**Crystals of space group P-6m2 that contain nitrogen: formation energy and Fermi velocity**

The table below lists the formation energy and Fermi velocity of 14 crystals of space group P-6m2 that contain nitrogen, as calculated with PBEsol in SIESTA.

| crystal | formation energy (eV/atom) | mean Fermi velocity (×10⁵ m/s) |
|---|---|---|
| NbVCN | -0.863 | 4.751 |
| TaVCN | -0.878 | 4.647 |
| TaCrN2 | -1.082 | 2.166 |
| TaMoN2 | -1.105 | 4.918 |
| HfNbCN | -1.107 | 6.034 |
| TiNbCN | -1.123 | 5.189 |
| VWN2 | -1.130 | 4.535 |
| ZrCrN2 | -1.141 | 1.756 |
| ZrWN2 | -1.294 | 2.828 |
| TiWN2 | -1.430 | 2.417 |
| TiMoN2 | -1.479 | 2.099 |
| TiTaN2 | -1.706 | 2.590 |
| ZrNbN2 | -1.818 | 4.371 |
| ZrHfN2 | -2.134 | 6.416 |

The values of the Fermi velocity and the formation energy vary independently of each other in this table, as far as can be seen. The extremes of the formation energy in this set are NbVCN, at -0.863 eV/atom, and ZrHfN2, at -2.134 eV/atom, the former being the highest and the latter the lowest.